The table below lists the density, density of states near the Fermi level and bulk modulus of 7 crystals that contain lutetium, calculated with PBE in GPAW.

\begin{tabular}{lrrr}
\hline
crystal & density (g/cm³) & DOS within 0.2 eV of the Fermi level (states/eV per atom) & bulk modulus (GPa) \\
\hline
LuIn3 (Cu3Au type) & 8.850 & 0.4 & 55 \\
LuBi (rock salt) & 10.529 & 0.1 & 56 \\
LuGa3 (Cu3Au type) & 8.507 & 0.4 & 69 \\
LuSe (rock salt) & 9.398 & 0.5 & 83 \\
LuAuSn (half-Heusler) & 11.041 & 0.1 & 85 \\
LuAu (CsCl type) & 13.966 & 0.5 & 95 \\
LuPd2 (I4/mmm) & 11.519 & 0.6 & 110 \\
\hline
\end{tabular}

Of all the crystals here, LuAu has the highest density (13.966 g/cm³), while LuGa3 has the lowest (8.507 g/cm³). As a rule, a higher bulk modulus goes with a higher density in this table, with some exceptions. LuGa3 and LuIn3 go against this. The bulk modulus of LuGa3 is higher (69 GPa against 55 GPa), but its density is lower than that of LuIn3 (8.507 g/cm³ against 8.850 g/cm³).